For this comparison I took 8 crystals that contain manganese and calculated their net spin moment per atom, Fermi velocity and degree of spin polarisation near the Fermi level with AM05, using VASP 6.6.1. All structures were first relaxed with PBE, and the calculations start from those. The mean atomic mass in the table follows from the formula alone, not from any calculation.

<table>
<tr><th>crystal</th><th>structure</th><th>net moment per atom (μB)</th><th>mean Fermi velocity (×10⁵ m/s)</th><th>mean atomic mass (u)</th><th>degree of spin polarisation (%)</th></tr>
<tr><td>MnCrSb2</td><td>P-3m1</td><td>1.430</td><td>4.19</td><td>87.6</td><td>6.79</td></tr>
<tr><td>MnPd</td><td>R-3m</td><td>2.136</td><td>4.82</td><td>80.7</td><td>55.44</td></tr>
<tr><td>MnCrAs2</td><td>P-3m1</td><td>1.306</td><td>3.40</td><td>64.2</td><td>8.32</td></tr>
<tr><td>MnCrP2</td><td>P-3m1</td><td>0.326</td><td>2.77</td><td>42.2</td><td>5.13</td></tr>
<tr><td>MnFeNi2</td><td>C2/m</td><td>1.392</td><td>2.13</td><td>57.0</td><td>7.24</td></tr>
<tr><td>MnGaNi2</td><td>I4/mmm</td><td>1.030</td><td>4.18</td><td>60.5</td><td>5.92</td></tr>
<tr><td>Mn2ZnPd</td><td>P4/mmm</td><td>1.930</td><td>4.14</td><td>70.4</td><td>42.92</td></tr>
<tr><td>MnInNi2</td><td>Heusler</td><td>1.060</td><td>4.64</td><td>71.8</td><td>33.73</td></tr>
</table>

I see a general tendency for the Fermi velocity to be higher when the mean atomic mass is higher. It is a tendency, not a law. MnCrSb2 and MnPd break the pattern. With 87.6 u, MnCrSb2 has the higher mean atomic mass (against 80.7 u for MnPd), while its Fermi velocity of 4.19 ×10⁵ m/s is lower than the 4.82 ×10⁵ m/s of MnPd. MnPd has the highest Fermi velocity here (4.82 ×10⁵ m/s), while MnFeNi2 sits at the other end with 2.13 ×10⁵ m/s.